### Comparing band gap, electron affinity and ionisation energy across films with (110) faces

Here we look at 19 films with (110) faces. Their band gap, electron affinity and ionisation energy were calculated with r2SCAN+D3(BJ)-ATM, using the unnamed plane-wave code, and are given in the table.

\begin{tabular}{lrrrrr}
\hline
crystal & crystal structure & film & band gap (eV) & electron affinity (eV) & ionisation energy (eV) \\
\hline
AlCuSe2(110) & I-42d & 6.0 Å & 0.9 & 4.75 & 5.68 \\
Sc4InN5(110) & I4/mmm & 6.8 Å & 1.4 & 2.56 & 3.93 \\
ThSiO4(110) & I4\_1/amd & 10.1 Å & 4.7 & 2.52 & 7.27 \\
MoO2(110) & fluorite & 8.7 Å & 0.8 & 3.39 & 4.20 \\
C(110) & diamond & 18.9 Å, H-capped & 2.4 & 0.59 & 2.95 \\
HfSiO4(110) & I4\_1/amd & 4.7 Å & 4.6 & 3.59 & 8.16 \\
ThCl4(110) & I4\_1/amd & 17.9 Å & 4.1 & 4.43 & 8.53 \\
K2O(110) & antifluorite & 6.7 Å & 1.3 & 1.24 & 2.57 \\
YSc2N3(110) & – & 9 Å, Y at the surface & 0.4 & 2.82 & 3.24 \\
Mg3Zn2O5(110) & I4/mmm & 8.5 Å & 2.8 & 2.26 & 5.07 \\
Bi2SeO6(110) & Ccce & 8.0 Å & 3.1 & 3.71 & 6.85 \\
Cs2PtBr6(110) & Fm-3m & 3.8 Å & 2.1 & 4.43 & 6.51 \\
ScInN2(110) & P4/mmm & 6.9 Å & 0.1 & 3.66 & 3.81 \\
ScAlN2(110) & P4/mmm & 6.4 Å & 1.7 & 1.94 & 3.67 \\
Sr2ZnAsP(110) & Cmc2\_1 & 8.2 Å & 1.4 & 1.63 & 3.03 \\
YSc4AlN6(110) & – & 9 Å, Al at the surface & 0.7 & 3.42 & 4.10 \\
HC2N3(110) & Cmc2\_1 & 11.6 Å & 3.4 & 3.46 & 6.83 \\
GeO2(110) & rutile & 9.4 Å & 2.1 & 5.91 & 8.00 \\
K2NaAlF6(110) & Fm-3m & 11.5 Å & 6.4 & 1.45 & 7.88 \\
\hline
\end{tabular}

Most of the time, the crystals whose band gap is larger are also the ones whose ionisation energy is higher. This does not hold for C(110) and AlCuSe2(110), though: the band gap of C(110) is larger (2.4 eV compared with 0.9 eV), yet its ionisation energy is lower than that of AlCuSe2(110) (2.95 eV compared with 5.68 eV). K2O(110) compared with ScInN2(110) does not follow the tendency either. With 1.3 eV against 0.1 eV, K2O(110) has the larger band gap, yet K2O(110) has an ionisation energy of 2.57 eV, which is lower than the 3.81 eV we got for ScInN2(110).